## Crystals that contain selenium and their volume per atom and maximum zone-centre phonon frequency without LO shift

The table below covers 11 crystals that contain selenium. The volume per atom and maximum zone-centre phonon frequency without LO shift in it were calculated with bond-order, using LAMMPS 22 Jul 2025. The mean atomic mass is set by the formula alone, and the calculations don't enter into it.

| crystal | structure | volume per atom (Å³) | mean atomic mass (u) | max. phonon at Γ, no LO shift (cm⁻¹) |
|---|---|---|---|---|
| Cd3Te2Se | P3m1 | 31.756 | 111.90 | 211 |
| Cd6TeSe5 | Cm | 28.540 | 99.74 | 226 |
| CdSe | wurtzite | 27.617 | 95.69 | 228 |
| Cd5Te4Se | R3m | 32.661 | 115.14 | 208 |
| Cd2TeSe | P-4m2 | 30.630 | 107.85 | 218 |
| Cd3TeSe2 | P3m1 | 29.547 | 103.80 | 219 |
| Cd3TeSe2 | Cmc2_1 | 29.572 | 103.80 | 223 |
| Cd6TeSe5 | R3 | 28.482 | 99.74 | 225 |
| Cd2TeSe | P3m1 | 30.671 | 107.85 | 215 |
| CdSe | zinc blende | 27.596 | 95.69 | 226 |
| Cd4TeSe3 | P3m1 | 29.047 | 101.77 | 221 |

Now compare mean atomic mass with maximum zone-centre phonon frequency without LO shift: crystals with a higher mean atomic mass mostly have a lower maximum zone-centre phonon frequency without LO shift. Against the trend, Cd3TeSe2 (Cmc2_1) has a higher mean atomic mass than Cd4TeSe3, 103.80 u against 101.77 u, and a maximum zone-centre phonon frequency without LO shift that is higher, 223 cm⁻¹ against 221 cm⁻¹. The maximum zone-centre phonon frequency without LO shift spans from 208 cm⁻¹ for Cd5Te4Se up to 228 cm⁻¹ for CdSe (wurtzite).